## Calculated volume per atom, elastic constant C13 and density of crystals of space group P4/mmm

Each row of the table corresponds to one of 8 crystals of space group P4/mmm and gives its volume per atom, elastic constant C13 and density. The values were calculated with optPBE-vdW using VASP 6.6.1.

```
crystal  volume per atom (Å³)  C13 (GPa)  density (g/cm³)
InAuPd2                 17.34     111.13           12.556
InNi2Au                 15.08     115.97           11.816
MnIn2                   21.80      29.29            7.227
MnAl2                   16.12      40.95            3.739
SrAgO2                  15.35      24.45            6.151
InCu2Au                 16.18      97.71           11.260
InAg2Au                 19.28      69.95           11.358
MnGa2                   16.22      47.63            6.632
```

The elastic constant C13 ranges from 24.45 GPa for SrAgO2 up to 115.97 GPa for InNi2Au. In general, the density follows the elastic constant C13: where the elastic constant C13 is higher, the density is usually higher too. Set against InAuPd2, InNi2Au breaks the pattern: with 115.97 GPa its elastic constant C13 is higher than the 111.13 GPa of InAuPd2, but with 11.816 g/cm³ its density is lower than the 12.556 g/cm³ of InAuPd2.